## Table of mean nearest-neighbour distance and formation energy for crystals that contain indium

The following entries cover 15 crystals that contain indium. Their mean nearest-neighbour distance and formation energy are calculated values, obtained with SevenNet-l3i5 in SevenNet.

```
crystal             mean nearest-neighbour distance (Å)  formation energy (eV/atom)
Li2GaInO4 (C222_1)                                1.924                      −1.848
Y6ScInN8 (C2/m)                                   2.399                      −1.490
Sc6In2CN (Fm-3m)                                  2.427                      −0.921
AlGaInN3 (P3m1)                                   1.962                      −0.536
Zr2InNi2 (P4/mbm)                                 2.671                      −0.516
Al3InAs2P2 (Fmm2)                                 2.438                      −0.489
AlInP2 (Ima2)                                     2.431                      −0.428
AlGa2InAs4 (Cm)                                   2.508                      −0.352
AlIn5N6 (R3)                                      2.060                      −0.174
In3Ni2 (P-3m1)                                    2.641                      −0.172
In2SbAs (R3m)                                     2.747                      −0.156
In3Sb2As (C222)                                   2.769                      −0.152
GaInSb2 (P3m1)                                    2.747                      −0.114
MgIn3 (P4/mmm)                                    3.233                      −0.039
InCoAu2Sn (P3m1)                                  2.746                       0.142
```

At one end of the range stands InCoAu2Sn, with a formation energy of 0.142 eV/atom. At the other stands Li2GaInO4, with −1.848 eV/atom. On the whole, the formation energy is higher where the mean nearest-neighbour distance is larger. Compared with AlIn5N6, Zr2InNi2 has the larger mean nearest-neighbour distance (2.671 Å against 2.060 Å) and yet the lower formation energy (−0.516 eV/atom against −0.174 eV/atom). Close agreement in mean nearest-neighbour distance between Y6ScInN8 and AlInP2 (2.399 Å against 2.431 Å) is not matched in formation energy, where the values are −1.490 eV/atom and −0.428 eV/atom.